Films that contain silver compared by density of states near the Fermi level and work function

Here are 8 films that contain silver with their density of states near the Fermi level and work function. Every value comes from a PBEsol calculation in PySCF. Before these calculations, the structures had been relaxed with PBE.

```
crystal         crystal structure                     film  DOS within 0.2 eV of the Fermi level (states/eV per atom)  work function (eV)
Ag5Te2Se3(110)                  –  10 Å, Te at the surface                                                        0.8                5.34
InAgAu3(11-20)               P3m1                    4.6 Å                                                        0.3                4.88
Ag5Se3S2(110)                   –   10 Å, S at the surface                                                        1.0                6.00
LiAg2(0001)                 P-3m1                    6.8 Å                                                        0.3                4.30
Ag5Se3Br2(110)                  –  10 Å, Br at the surface                                                        0.8                5.90
AgSe(110)                       –  10 Å, Se at the surface                                                        0.9                5.88
InAgSn(11-20)                P3m1                    6.8 Å                                                        0.5                4.20
CdAg2(001)                   Immm                    4.5 Å                                                        0.3                4.30
```

Crystals with a larger work function tend to have a higher density of states near the Fermi level as well, though not in every case. Compare InAgAu3(11-20) and InAgSn(11-20). The work function of InAgAu3(11-20) is larger (4.88 eV against 4.20 eV), but its density of states near the Fermi level is lower (0.3 states/eV per atom against 0.5 states/eV per atom). Ag5Se3S2(110) has the largest work function in the table, 6.00 eV, while InAgSn(11-20) has the smallest, 4.20 eV. For the 4 crystals that contain selenium, the mean work function comes to 5.78 eV. The others average 4.42 eV.